### Point defects in crystals that contain antimony: distance to the site's neighbours and change in volume per atom

For 15 point defects in crystals that contain antimony, the distance to the site's neighbours and change in volume per atom given below were calculated with MACE-MPA-0, using MACE 0.3.16.

```
crystal	crystal structure	defect	mean distance to neighbours (Å)	change in volume (%)
SrCuSb	P6_3/mmc	25% Lu	3.0896	-5.47
YSb	rock salt	As-doped, cell of 32 atoms	3.0008	-1.10
Lu4Sb3P	Pm-3m	Zr-doped, cell of 32 atoms	2.9439	-1.00
CuSn2Sb3	Cc	Ge-doped, cell of 36 atoms	2.7419	-0.94
SrInCdSb2	P3m1	8.33% Sn	2.9484	-0.80
InSb	zinc blende	Ti-doped, cell of 32 atoms	2.7320	-0.63
Zr10Al3Sb3	P-62m	Ga-doped, cell of 32 atoms	3.0423	-0.20
AlGa3Sb2As2	P-4m2	Zn-doped, cell of 32 atoms	2.6336	-0.15
CsHgSb	P6_3/mmc	12.5% Sn	2.7990	0.33
BaSrVSbO6	F-43m	La-doped, cell of 40 atoms	2.7946	0.49
Nb3Sb	Pm-3n	Zr-doped, cell of 32 atoms	3.1185	0.51
InAlSb2	R3m	14.3% Sn, +0.75% biaxial strain in the (0001) plane	2.8873	0.76
Ga3SbAs2	P3m1	5.56% Sn	2.7450	1.36
AlSb	wurtzite	Pb-doped, cell of 36 atoms	2.9175	1.65
Ga4B2Sb3As3	P3m1	25% Sn	2.8510	4.07
```

Ga4B2Sb3As3 with 25% Sn has the largest change in volume per atom in the table, 4.07 %. The smallest value, −5.47 %, belongs to SrCuSb with 25% Lu. In this table the change in volume per atom and the distance to the site's neighbours show no clear relation. The 3 crystals in the table that contain strontium differ in mean change in volume per atom from the others: −1.93 % compared with 0.39 %.